The maximum atomic spin moments of 14 crystals that contain oxygen were calculated with SIESTA at the AM05 level and are collected in the table. The geometries used here come from an earlier relaxation with PBEsol. Note on the columns: the mean atomic mass is taken from the formula, not calculated.

```
crystal    structure  mean atomic mass (u)  max. spin moment of an atom (μB)
TiMnO3           R-3                 30.16                              4.18
NbCrO4        Pmn2_1                 34.82                              2.62
MgAl4CoO8      F-43m                 22.80                              2.52
MnCoO3           R-3                 32.37                              2.46
MgTi4CoO8      F-43m                 28.76                              1.89
TaVO4          P-4m2                 49.31                              1.84
VO         rock salt                 33.47                              1.65
V3O4           Fd-3m                 30.97                              1.64
KYCo2O6       P4/mmm                 34.19                              1.42
Fe2O3           R-3c                 31.94                              0.94
HfTi2NbO8       P422                 41.26                              0.55
La2HfCoO6     P4/mmm                 61.12                              0.38
La2ZrCoO6     P4/mmm                 52.40                              0.37
Ba2ZrRuO6     P4/mmm                 56.29                              0.19
```

At the top end, TiMnO3 reaches a maximum atomic spin moment of 4.18 μB, and at the bottom end Ba2ZrRuO6 has 0.19 μB. On the whole, the maximum atomic spin moment is smaller where the mean atomic mass is higher. The tendency does not hold for NbCrO4 against V3O4: the mean atomic mass is higher for NbCrO4 (34.82 u against 30.97 u), whereas its maximum atomic spin moment is larger (2.62 μB against 1.64 μB). TaVO4 and Fe2O3 are a further exception: TaVO4 has the higher mean atomic mass (49.31 u against 31.94 u), yet its maximum atomic spin moment is larger (1.84 μB against 0.94 μB).